Computed density, volume per atom and density of states near the Fermi level for a set of crystals of space group Pm

Each row gives the calculated density, volume per atom and density of states near the Fermi level for one of 7 crystals of space group Pm. The calculations used PBEsol, run in VASP.

| crystal | density (g/cm³) | volume per atom (Å³) | DOS within 0.2 eV of the Fermi level (states/eV per atom) |
|---|---|---|---|
| V3PtSi4 | 7.23 | 13.2 | 0.88 |
| AlCu2Ag | 7.97 | 13.6 | 0.28 |
| Ni2Cu3AgSn2 | 9.67 | 14.0 | 0.43 |
| Ti2PtIrSi4 | 8.71 | 14.2 | 0.45 |
| ZrTiW2Si4 | 8.67 | 14.8 | 0.65 |
| PdPt3Si3Ge | 11.65 | 15.1 | 0.25 |
| ZrTi2TaSi4 | 6.53 | 15.3 | 0.45 |

At the two ends of the range in volume per atom stand ZrTi2TaSi4, with 15.3 Å³, and V3PtSi4, with 13.2 Å³. Sorting by volume per atom gives no consistent order in density of states near the Fermi level. Crystals that contain titanium, 3 in number, show a mean volume per atom of 14.8 Å³, while the others show 14.0 Å³.